The table gives the volume per atom and formation energy of 17 crystals that contain gallium, all of which I computed at the PET-MAD-S 1.6 level using UPET.

| crystal | structure | volume per atom (Å³) | formation energy (eV/atom) |
|---|---|---|---|
| Ga4Bi3Sb | P-43m | 31.34 | -0.077 |
| AlGa2InSb3P | P1 | 28.17 | -0.246 |
| Al3GaSb4 | Pmm2 | 27.97 | 0.055 |
| Ga2GeTe4 | I-4m2 | 27.81 | -0.065 |
| AlGaSbAs | Pmm2 | 25.92 | -0.356 |
| AlGaSbAs | R3m | 25.84 | -0.376 |
| GaIn3P4 | Pm-3m | 19.83 | -0.048 |
| Zr10AlGaSi6 | P-31m | 18.52 | -0.794 |
| Nb3Ga | Cu3Au type | 17.08 | -0.233 |
| Ti2Ga | P6_3/mmc | 15.99 | -0.465 |
| Li2Ga | P6_3/mmc | 15.83 | -0.189 |
| Y3AlGaN5 | Cm | 12.57 | -1.377 |
| Ga5InN6 | Cm | 12.03 | -0.550 |
| GaBPN | Pmn2_1 | 11.66 | -0.508 |
| ScAl5Ga2N8 | P-42m | 11.14 | -1.394 |
| GaAl3N4 | Cc | 10.66 | -1.406 |
| Sc3AlGaN5 | Cm | 10.39 | -1.616 |

As a rule, though not without exceptions, the crystals with a higher formation energy are also those whose volume per atom is larger. An exception is found for GaIn3P4 and AlGa2InSb3P: the formation energy of GaIn3P4 is higher (-0.048 eV/atom against -0.246 eV/atom), yet its volume per atom is smaller (19.83 Å³ against 28.17 Å³). Among the crystals, 6 contain nitrogen. Their mean formation energy is -1.142 eV/atom, compared with -0.254 eV/atom for the others. I stress that calculations of this kind cannot tell whether every crystal here can be synthesised. Some are known only on paper.